## Change in volume per atom, distance to the site's neighbours and substitution energy across point defects in crystals that contain silicon

For 8 point defects in crystals that contain silicon, the table gives change in volume per atom, distance to the site's neighbours and substitution energy. Everything in it was computed with PBEsol in VASP 6.6.1.

```json
[
  {"crystal": "SrSi2", "crystal structure": "P4_332", "defect": "Sb-doped, cell of 24 atoms", "change in volume (%)": 3.221, "mean distance to neighbours (Å)": 2.67, "substitution energy (eV)": 0.416},
  {"crystal": "Si9Ge", "crystal structure": "R3m", "defect": "Bi-doped, cell of 40 atoms", "change in volume (%)": 1.403, "mean distance to neighbours (Å)": 2.62, "substitution energy (eV)": 1.569},
  {"crystal": "Si4Ge", "crystal structure": "R-3m", "defect": "Ga-doped, cell of 30 atoms", "change in volume (%)": 0.043, "mean distance to neighbours (Å)": 2.38, "substitution energy (eV)": 0.461},
  {"crystal": "Si5Sn", "crystal structure": "I-4m2", "defect": "In-doped, cell of 30 atoms", "change in volume (%)": -0.099, "mean distance to neighbours (Å)": 2.54, "substitution energy (eV)": 0.695},
  {"crystal": "WSi2", "crystal structure": "I4/mmm", "defect": "V-doped, +2% biaxial strain in the (001) plane, cell of 27 atoms", "change in volume (%)": -0.159, "mean distance to neighbours (Å)": 2.61, "substitution energy (eV)": -0.229},
  {"crystal": "NiSi", "crystal structure": "P2_13", "defect": "Fe-doped, cell of 32 atoms", "change in volume (%)": -0.759, "mean distance to neighbours (Å)": 2.35, "substitution energy (eV)": -0.793},
  {"crystal": "Mg2Si", "crystal structure": "antifluorite", "defect": "P-doped, cell of 24 atoms", "change in volume (%)": -0.958, "mean distance to neighbours (Å)": 2.77, "substitution energy (eV)": -0.938},
  {"crystal": "ZrSiS", "crystal structure": "P4/nmm", "defect": "O-doped, cell of 24 atoms", "change in volume (%)": -2.086, "mean distance to neighbours (Å)": 2.55, "substitution energy (eV)": -0.889}
]
```

Crystals with a higher substitution energy mostly have a larger change in volume per atom as well, though not in every case. A case that breaks the pattern is In-doped Si5Sn. Its substitution energy is higher than that of Sb-doped SrSi2 (0.695 eV vs. 0.416 eV), and still its change in volume per atom is smaller, -0.099 % against 3.221 % for Sb-doped SrSi2. At the top end for substitution energy is Bi-doped Si9Ge with 1.569 eV. At the bottom is P-doped Mg2Si with -0.938 eV.